### Table of degree of spin polarisation near the Fermi level, net spin moment per atom and Fermi velocity for crystals that contain copper

This entry holds the degree of spin polarisation near the Fermi level, net spin moment per atom and Fermi velocity of 10 crystals that contain copper, as calculated with PBE in GPAW. The mean atomic masses were worked out from the formulas alone.

| crystal | structure | degree of spin polarisation (%) | mean atomic mass (u) | net moment per atom (μB) | mean Fermi velocity (×10⁵ m/s) |
|---|---|---|---|---|---|
| CoCu2Au | F-43m | 81.92 | 96 | 0.434 | 1.67 |
| NiCu2Pt | F-43m | 37.41 | 95 | 0.091 | 2.16 |
| CoCuRu | Imm2 | 14.15 | 75 | 0.433 | 2.34 |
| MnCuSe2 | P3m1 | 57.96 | 69 | 1.049 | 3.61 |
| CoCu2 | I4/mmm | 62.05 | 62 | 0.544 | 3.56 |
| FeCu3 | Fm-3m | 46.14 | 62 | 0.726 | 4.37 |
| CoNi2Cu | P4mm | 65.90 | 60 | 0.691 | 2.63 |
| Ni3Cu | I4/mmm | 68.40 | 60 | 0.402 | 2.16 |
| Fe2CoCu | Pmmm | 58.25 | 59 | 1.685 | 2.96 |
| Ti2CoCu | P4/mmm | 10.22 | 55 | 0.105 | 2.34 |

On the whole, the Fermi velocity rises with the net spin moment per atom: where the net spin moment per atom is larger, the Fermi velocity is mostly higher too. CoCu2Au and Ti2CoCu go against this tendency. CoCu2Au has the larger net spin moment per atom (0.434 μB against 0.105 μB), yet its Fermi velocity is lower (1.67 ×10⁵ m/s against 2.34 ×10⁵ m/s). The Fermi velocity is highest for FeCu3, with 4.37 ×10⁵ m/s, and lowest for CoCu2Au, with 1.67 ×10⁵ m/s.